# Current results on work function and net spin moment per atom for films with (110) faces that contain gold

The table below lists the work function and net spin moment per atom I have calculated so far for 7 films with (110) faces that contain gold, using PBEsol in Quantum ESPRESSO.

| crystal | crystal structure | film | work function (eV) | net moment per atom (μB) |
|---|---|---|---|---|
| MnAu4(110) | I4/m | 4.5 Å | 5.106 | 0.862 |
| Fe2CoAu(110) | Pmmm | 8.5 Å | 5.022 | 1.812 |
| MnAu2(110) | I4/mmm | 4.7 Å | 4.811 | 1.473 |
| Mn2AuIr(110) | P4/mmm | 7.9 Å | 4.760 | 1.994 |
| TiAu2(110) | I4/mmm | 4.8 Å | 4.739 | 0.000 |
| Mn2CoAu(110) | P4/mmm | 8.4 Å | 4.680 | 2.263 |
| BaMnAu2(110) | P4/mmm | 4.9 Å | 2.728 | 1.185 |

- Among these results, BaMnAu2(110) has the smallest work function (2.728 eV) and MnAu4(110) the largest work function (5.106 eV).
- Knowing the work function of a crystal here tells me little about its net spin moment per atom.
- Although TiAu2(110) (4.739 eV) and Mn2CoAu(110) (4.680 eV) are nearly equal in work function, they differ clearly in net spin moment per atom, with 0.000 μB and 2.263 μB respectively.